## Screening of crystals that contain oxygen: volume per atom and band gap on the k-point mesh

The table below lists the volume per atom and band gap on the k-point mesh of 17 crystals that contain oxygen, calculated with PBE+U in VASP. A gap below 0.1 eV counts as zero.

| crystal | volume per atom (Å³) | gap on the k-point mesh (eV) |
|---|---|---|
| Cs2Rb6VO6 (P6_3cm) | 30.42 | 0.00 |
| Ba2InCoO5 (Imma) | 16.08 | 1.63 |
| BaNaVO4 (P3m1) | 16.02 | 3.73 |
| Ba3SrV2O9 (P6_3/mmc) | 15.68 | 2.06 |
| CsTa3Co2O10 (P4/mmm) | 14.92 | 0.42 |
| CaTa2V2O11 (R-3m) | 14.87 | 2.67 |
| CaVSnO5 (C2/c) | 13.76 | 1.39 |
| Na4CoAuO5 (Cmcm) | 13.51 | 2.05 |
| NaMn4AgO8 (Pc) | 12.94 | 0.58 |
| CrNi2P2O9 (Iba2) | 12.82 | 0.81 |
| Li2V3BiO8 (C2/c) | 12.70 | 1.19 |
| Cr2AgReO8 (I-4) | 12.54 | 0.78 |
| TbVSeO6 (P-31c) | 12.44 | 1.33 |
| Fe4OF7 (Pc) | 12.42 | 2.14 |
| Y2CoOsO7 (Imma) | 12.06 | 0.00 |
| LiMnBO3 (P-6) | 10.45 | 2.81 |
| LiCr4Ni3O12 (Im-3) | 9.85 | 0.00 |

The data do not indicate a systematic dependence of the band gap on the k-point mesh on the volume per atom. Cs2Rb6VO6 shows the largest volume per atom in the set, 30.42 Å³, while the smallest volume per atom, 9.85 Å³, is found for LiCr4Ni3O12. With volume per atom values of 14.92 Å³ and 14.87 Å³, CsTa3Co2O10 and CaTa2V2O11 are almost indistinguishable in this respect, whereas their band gap on the k-point mesh values, 0.42 eV and 2.67 eV, are clearly distinct.